Here we collect calculated maximum atomic spin moment and formation energy for 11 crystals of space group R3. The calculations used r2SCAN and were run in VASP 6.6.1.

\begin{tabular}{lrr}
\hline
crystal & max. spin moment of an atom (μB) & formation energy (eV/atom) \\
\hline
ScMnFeBiO6 & 3.6 & -2.128 \\
TiV2RuO6 & 1.9 & -2.454 \\
Sc2TiInO6 & 0.8 & -3.140 \\
Sc2TiBiO6 & 0.4 & -2.999 \\
TiCo2SnO6 & 2.7 & -2.010 \\
Sc2TiSbO6 & 0.3 & -2.979 \\
FeRuSb2O6 & 4.0 & -1.240 \\
Hf2ZnCuO6 & 0.7 & -2.670 \\
LaFe2BiO6 & 4.2 & -2.099 \\
Fe3SO6 & 3.8 & -1.240 \\
Ta2VMoO6 & 2.2 & -2.376 \\
\hline
\end{tabular}

The 4 crystals that contain iron have a mean formation energy of -1.677 eV/atom, compared with -2.661 eV/atom for the others. The formation energy and the maximum atomic spin moment tend to go together in this table: a higher formation energy usually comes with a larger maximum atomic spin moment. Compare Sc2TiSbO6 with Sc2TiInO6. Although Sc2TiSbO6 has the higher formation energy (-2.979 eV/atom versus -3.140 eV/atom), its maximum atomic spin moment of 0.3 μB is smaller than the 0.8 μB of Sc2TiInO6.